Calculated values of gap between filled and empty levels and maximum atomic spin moment for 8 point defects in crystals that contain zinc are collected in the table. The calculations used HSE06@PBE in GPAW 26.7.0. All structures come from an earlier relaxation with r2SCAN, a different method.

```
crystal    crystal structure                                      defect  gap between filled and empty levels (eV)  max. spin moment of an atom (μB)
Mg3ZnO4                 C2/m                  Au-doped, cell of 32 atoms                                     1.957                               0.5
ZnSiO3                  Imm2                   P-doped, cell of 50 atoms                                     1.636                               0.3
ZnI2O6                  P2_1                                    12.5% Si                                     0.896                               0.1
MgZn2CdO4               Amm2                  Ag-doped, cell of 32 atoms                                     1.270                               0.3
ZnGa2S4                  I-4  Ga vacancy (site 2 of 2), cell of 34 atoms                                     0.477                               0.3
Zn2PHO5                  P-1                                    12.5% Sb                                     1.795                               0.3
Mg2ZnO3                P-6m2                  Au-doped, cell of 48 atoms                                     1.722                               0.4
Mg2ZnSe2S              I-4m2                                      20% As                                     0.952                               0.2
```

On the whole, the crystals with a larger maximum atomic spin moment are also those with a larger gap between filled and empty levels, with some exceptions. The Ga vacancy in ZnGa2S4 runs against this: its maximum atomic spin moment is larger than that of Mg2ZnSe2S with 20% As (0.3 μB against 0.2 μB), yet its gap between filled and empty levels, 0.477 eV, is smaller than the 0.952 eV of Mg2ZnSe2S with 20% As.